# Calculated transverse speed of sound and formation energy for crystals that contain molybdenum

This table covers 14 crystals that contain molybdenum. For each crystal it gives transverse speed of sound and formation energy. The values come from PET-OMat-S calculations run in UPET 0.3.1.

| crystal | structure | transverse speed of sound (km/s) | formation energy (eV/atom) |
|---|---|---|---|
| Zr2MoN3 | P-3m1 | 3.35 | -1.2726 |
| Zr2TiMoB8 | Pmmm | 5.90 | -0.8356 |
| ZrHf2MoC4 | C2/m | 4.16 | -0.7288 |
| Ta2CrMoP4 | P3m1 | 3.65 | -0.7234 |
| HfMoCN | P3m1 | 4.00 | -0.6908 |
| HfMoSi | Ima2 | 2.85 | -0.5063 |
| Ti3Al8Mo | Imm2 | 3.96 | -0.3701 |
| RhIrWMo | Pmmm | 3.12 | -0.2457 |
| TiMn2Mo | Heusler | 3.54 | -0.2334 |
| MnAlMo | I4mm | 3.77 | -0.2238 |
| TaCo3Ni3Mo | Pm | 3.13 | -0.1757 |
| TiNi4Mo | F-43m | 3.29 | -0.1491 |
| NiMo3 | Cu3Au type | 2.16 | 0.1091 |
| Ni3Ag3Mo2 | Pm | 1.85 | 0.3962 |

The highest formation energy in the table is that of Ni3Ag3Mo2, 0.3962 eV/atom. The lowest is that of Zr2MoN3, -1.2726 eV/atom. The data show an inverse tendency. A higher transverse speed of sound generally comes with a lower formation energy. HfMoCN and Zr2MoN3 are an example of an exception. Although the transverse speed of sound of HfMoCN is higher, at 4.00 km/s against 3.35 km/s, its formation energy is higher, at -0.6908 eV/atom against -1.2726 eV/atom.

The results say nothing about whether every crystal can be made. Some of these crystals exist only on paper.